## Formation energy, density, mean nearest-neighbour distance and band gap of crystals of space group P2_12_12_1

Here we have 11 crystals of space group P2_12_12_1. For each one, the formation energy, density, mean nearest-neighbour distance and band gap were calculated with PBEsol in VASP.

| crystal | formation energy (eV/atom) | density (g/cm³) | mean nearest-neighbour distance (Å) | band gap (eV) |
|---|---|---|---|---|
| BaGeO3 | -2.3884 | 5.13 | 1.9234 | 3.66 |
| TeO2 | -1.1105 | 5.92 | 1.9008 | 2.86 |
| Na2GeO2 | -1.5207 | 3.38 | 2.0350 | 2.64 |
| Rb2PbO2 | -1.2655 | 5.54 | 2.4029 | 2.38 |
| Na2SnO2 | -1.4639 | 4.00 | 2.1547 | 2.30 |
| Na2PbO2 | -1.2979 | 5.68 | 2.2222 | 2.20 |
| YAgSe2 | -1.2105 | 6.21 | 2.7006 | 1.02 |
| LuAgSe2 | -1.1377 | 8.00 | 2.6824 | 0.99 |
| NbSe2F | -1.1413 | 4.69 | 2.1341 | 0.53 |
| Ag2Se | -0.0529 | 8.56 | 2.6175 | 0.00 |
| Ag2S | -0.0342 | 7.90 | 2.5362 | 0.00 |

In the table, YAgSe2 has the largest mean nearest-neighbour distance. That value is 2.7006 Å. At the other end sits TeO2, with 1.9008 Å. The mean nearest-neighbour distance and the band gap tend to go opposite ways. A larger mean nearest-neighbour distance usually comes with a smaller band gap. There can be exceptions. Compare Rb2PbO2 with NbSe2F. The mean nearest-neighbour distance is 2.4029 Å for Rb2PbO2 and 2.1341 Å for NbSe2F. The band gap is 2.38 eV for Rb2PbO2 and 0.53 eV for NbSe2F. So here the trend breaks, since the band gap of Rb2PbO2 is larger. Here is a series where one element moves down a group: Na2GeO2 2.0350 Å, Na2SnO2 2.1547 Å, Na2PbO2 2.2222 Å. The mean nearest-neighbour distance goes up every time.

Measured band gaps are usually larger than those calculated with PBEsol.